### Crystals of space group R3m: effective hole mass and band gap

For 11 crystals of space group R3m, effective hole mass and band gap were calculated with WC using FLEUR. The results are tabulated below. The calculations use structures relaxed with PBEsol. Mean atomic masses follow from the chemical formulas and are not results of the calculations.

| crystal | hole mass (mₑ) | mean atomic mass (u) | band gap (eV) |
|---|---|---|---|
| YGaN2 | 2.27 | 46.7 | 1.070 |
| NbAu3Te3Se | 0.27 | 143.2 | 0.804 |
| MgTiO3 | 1.42 | 24.0 | 2.289 |
| MgCdSeS | 0.39 | 61.9 | 1.559 |
| InAlN2 | 0.34 | 42.5 | 0.816 |
| GaInP2 | 0.16 | 61.6 | 0.626 |
| GeTe | 0.14 | 100.1 | 0.397 |
| TiSiC2 | 1.33 | 25.0 | 1.230 |
| YAl2InN4 | 0.65 | 39.2 | 1.165 |
| BeCdSeS | 0.38 | 58.1 | 1.822 |
| B12SbP | 0.66 | 20.2 | 2.552 |

The effective hole mass and the mean atomic mass largely run against each other: a larger effective hole mass usually comes with a lower mean atomic mass. YGaN2 departs from this. Its effective hole mass is larger than that of B12SbP (2.27 mₑ against 0.66 mₑ), yet its mean atomic mass is higher (46.7 u against 20.2 u).